## Calculated band gaps of crystals that contain sulfur

The following entries cover 7 crystals that contain sulfur. Their band gaps are calculated values, obtained with PBEsol in VASP. Before these calculations, the structures were relaxed with PBE. The mean atomic mass is not a calculated result but follows directly from the formula.

```
crystal	structure	mean atomic mass (u)	band gap (eV)
SnPb4Se3S2	R-3m	124.9	0.160
CdSn3S4	R-3m	74.6	0.000
BeCd2Se2S	Imm2	70.6	0.985
Mg2Zn4Se5S	P3m1	61.4	1.363
AlGaAg2S4	Ama2	55.1	0.000
Pd4S5F3	Imm2	53.6	0.000
Ca2SnS4	Ama2	46.7	2.320
```

Across the table, the mean atomic mass does not follow the band gap in any evident way.